### Calculated distance to the site's neighbours and change in volume per atom for tantalum-doped crystals

The table lists the distance to the site's neighbours and change in volume per atom of 8 tantalum-doped crystals, calculated with PBEsol in VASP.

| crystal | crystal structure | defect | mean distance to neighbours (Å) | change in volume (%) |
|---|---|---|---|---|
| HfTi2VO8 | Pm | Ta-doped, cell of 24 atoms | 1.9342 | 3.0 |
| Sr3Ti2O7 | I4/mmm | Ta-doped, cell of 24 atoms | 1.9788 | 2.4 |
| NbC | I4/mmm | Ta-doped, −0.8% biaxial strain in the (001) plane, cell of 32 atoms | 2.2034 | 0.0 |
| NbB2 | P6/mmm | Ta-doped, +1.2% biaxial strain in the (0001) plane, cell of 24 atoms | 2.4312 | 0.0 |
| NbAs | I4_1md | Ta-doped, cell of 36 atoms | 2.6078 | 0.0 |
| ScRu | CsCl type | Ta-doped, cell of 32 atoms | 2.6785 | -0.2 |
| HfNi2Si2 | I4/mmm | Ta-doped, cell of 45 atoms | 2.9331 | -0.6 |
| GeSn | R-3m | Ta-doped, cell of 28 atoms | 2.5846 | -0.7 |

Across the table, the change in volume per atom mostly decreased where the distance to the site's neighbours increased. One deviation concerned Ta-doped ScRu and Ta-doped GeSn. Although Ta-doped ScRu had the larger distance to the site's neighbours, with 2.6785 Å against 2.5846 Å, its change in volume per atom (-0.2 %) was larger than that of Ta-doped GeSn (-0.7 %).